A survey of maximum atomic spin moment, degree of spin polarisation near the Fermi level and density of states near the Fermi level in crystals that contain iron

The table below lists the calculated maximum atomic spin moment, degree of spin polarisation near the Fermi level and density of states near the Fermi level of 9 crystals that contain iron, obtained with LDA in GPAW. The geometries were taken from an earlier relaxation carried out with PBEsol.

<table>
<tr><th>crystal</th><th>structure</th><th>max. spin moment of an atom (μB)</th><th>degree of spin polarisation (%)</th><th>DOS within 0.2 eV of the Fermi level (states/eV per atom)</th></tr>
<tr><td>FePtB</td><td>Ima2</td><td>2.056</td><td>45.65</td><td>0.78</td></tr>
<tr><td>FeNi2Pd</td><td>P4/mmm</td><td>2.876</td><td>62.51</td><td>0.82</td></tr>
<tr><td>Zr2FeBiTe2</td><td>P-4m2</td><td>2.192</td><td>22.38</td><td>0.90</td></tr>
<tr><td>FeCoS2</td><td>R-3m</td><td>2.655</td><td>53.98</td><td>1.04</td></tr>
<tr><td>Fe2As</td><td>P4/nmm</td><td>1.994</td><td>53.78</td><td>1.09</td></tr>
<tr><td>Fe2CoPt</td><td>I4/mmm</td><td>2.501</td><td>14.08</td><td>1.22</td></tr>
<tr><td>Fe3Ni</td><td>I4/mmm</td><td>1.579</td><td>16.06</td><td>1.35</td></tr>
<tr><td>MnFeCo3Ni3</td><td>P4mm</td><td>2.542</td><td>12.83</td><td>1.38</td></tr>
<tr><td>Fe3Co5</td><td>P3m1</td><td>1.716</td><td>4.42</td><td>1.45</td></tr>
</table>

Among these crystals, Fe3Co5 has the highest density of states near the Fermi level at 1.45 states/eV per atom, while FePtB has the lowest at 0.78 states/eV per atom. There is a general trend for the degree of spin polarisation near the Fermi level to be lower where the density of states near the Fermi level is higher. Not every crystal follows this pattern. Compare FeCoS2 and FePtB, whose density of states near the Fermi level values are 1.04 states/eV per atom and 0.78 states/eV per atom, respectively. Although the density of states near the Fermi level of FeCoS2 is higher, its degree of spin polarisation near the Fermi level (53.98 %) is higher than that of FePtB (45.65 %).